Distance to the site's neighbours and substitution energy for a set of point defects in crystals that contain nitrogen

Below are calculated distance to the site's neighbours and substitution energy for 19 point defects in crystals that contain nitrogen. The calculations used SevenNet-l3i5+D3(BJ) and ran in SevenNet.

\begin{tabular}{lrrrr}
\hline
crystal & crystal structure & defect & mean distance to neighbours (Å) & substitution energy (eV) \\
\hline
LuSc2N3 & Immm & Ba-doped, cell of 30 atoms & 2.519 & 6.7 \\
GaAlN2 & R3m & Pb-doped, cell of 28 atoms & 2.210 & 5.4 \\
YGa2InN4 & I-4 & Pb-doped, cell of 32 atoms & 2.270 & 4.7 \\
Si3Ge2SnN8 & C2 & In-doped, cell of 28 atoms & 2.103 & 4.5 \\
Si3N4 & P6\_3/m & C-doped, cell of 28 atoms & 1.772 & 3.8 \\
ZnCN2 & I-42d & Ga-doped, cell of 32 atoms & 1.761 & 3.3 \\
Al2GaInN4 & Cm & Ge-doped, cell of 32 atoms & 1.921 & 2.9 \\
Ge3N4 & P31c & C-doped, cell of 28 atoms & 1.866 & 2.6 \\
Ga5InN6 & R3 & C-doped, cell of 24 atoms & 1.986 & 2.6 \\
Si5GeN8 & Pm & Al-doped, cell of 28 atoms & 1.824 & 1.5 \\
H6C6Br3N & P2\_1/m & S-doped, cell of 32 atoms & 1.702 & 0.8 \\
YScAlN3 & Cm & Zr-doped, cell of 24 atoms & 2.263 & 0.5 \\
Ge2SiN4 & I-42d & Ga-doped, cell of 28 atoms & 1.921 & 0.4 \\
Ga2InN3 & P6\_3mc & Mg-doped, cell of 36 atoms & 2.099 & 0.0 \\
B3PN2 & R32 & O-doped, cell of 36 atoms & 1.482 & -0.6 \\
Ga3P2N & P3m1 & As-doped, cell of 24 atoms & 2.443 & -0.7 \\
Ge5SnN8 & R-3m & O-doped, cell of 28 atoms & 2.112 & -1.7 \\
Sc3Al2N5 & R-3m & O-doped, cell of 40 atoms & 2.206 & -2.7 \\
ScIn3N4 & P3m1 & O-doped, cell of 32 atoms & 2.181 & -3.0 \\
\hline
\end{tabular}

At the top for substitution energy stands Ba-doped LuSc2N3, with 6.7 eV. At the bottom stands O-doped ScIn3N4, with -3.0 eV. The substitution energy and the distance to the site's neighbours show no clear link in this table. Each defect is neutral. Its energy is given for atoms exchanged with the pure elements.